Minimum direct gaps of crystals that contain oxygen: Calculated Values

Calculated with HSE06@PBE in GPAW, the minimum direct gaps of 13 crystals that contain oxygen are collected in the table below. Structures come from a prior relaxation with PBE. The mean atomic mass is not a calculated result but follows from the formula.

| crystal | mean atomic mass (u) | minimum direct gap (eV) |
|---|---|---|
| CO2 (rutile) | 15 | 2.5 |
| ZrSiO4 (Fmmm) | 31 | 6.0 |
| Al2CdGeO6 (R3) | 33 | 4.3 |
| LuAl3O6 (R3) | 35 | 6.8 |
| LiSbO2 (Pmma) | 40 | 3.1 |
| HfSiO4 (I4_1md) | 45 | 5.0 |
| Sr2ZrSnO6 (Pmna) | 48 | 4.1 |
| Sr2ZrHfO6 (P4/m) | 54 | 5.5 |
| HfSnO4 (F-43m) | 60 | 5.5 |
| LuYO3 (R-3c) | 62 | 5.3 |
| TaSn2SbO6 (I4/m) | 64 | 2.1 |
| TaBiO4 (I4_1/a) | 76 | 5.0 |
| CsBiO2 (C2/c) | 93 | 3.4 |

The largest minimum direct gap in the table belongs to LuAl3O6, at 6.8 eV, and the smallest to TaSn2SbO6, at 2.1 eV. The mean atomic mass and the minimum direct gap vary here without an evident connection. These calculations say nothing about whether each crystal can be made, and some of them exist only on paper.